**Calculated values for crystals that contain hafnium, band gaps**

The following table gives calculated band gaps for 11 crystals that contain hafnium. The calculations used HSE06 and were carried out in VASP 6.6.1. Keep in mind that the geometries come from an earlier relaxation with r2SCAN. The mean atomic mass follows from the formula, so it does not depend on the method used.

\begin{tabular}{lrr}
\hline
crystal & band gap (eV) & mean atomic mass (u) \\
\hline
ZrHfTi2O8 (P422) & 4.61 & 41.1 \\
ZrHfTi2O8 (Cm) & 4.28 & 41.1 \\
Y2Sc2ZrHfO10 (Cm) & 6.19 & 43.6 \\
HfSiO4 (I4\_1md) & 5.08 & 45.1 \\
HfTi5Si4 (P4/m) & 0.00 & 53.0 \\
HfTiS4 (Cmmm) & 0.67 & 59.1 \\
Hf3TiO8 (Amm2) & 4.38 & 59.3 \\
Hf2GeN4 (I-42d) & 2.77 & 69.4 \\
Hf2Sn2TeS7 (Cm) & 0.55 & 78.9 \\
HfSn3Se8 (I-42m) & 0.00 & 97.2 \\
HfTe (NiAs type) & 0.00 & 153.0 \\
\hline
\end{tabular}

Sorting by mean atomic mass and by band gap gives broadly opposite orders, since crystals with a higher mean atomic mass tend to have a smaller band gap. Hf2GeN4 and HfTi5Si4 go against this tendency. The mean atomic mass of Hf2GeN4 (69.4 u) is higher than that of HfTi5Si4 (53.0 u), yet its band gap (2.77 eV) is larger than the band gap of HfTi5Si4 (0.00 eV).

The 5 crystals that contain oxygen have a mean band gap of 4.91 eV. The others average 0.67 eV. HfTiS4 and Hf3TiO8 have nearly the same mean atomic mass (59.1 u and 59.3 u), but clearly different band gap: 0.67 eV against 4.38 eV.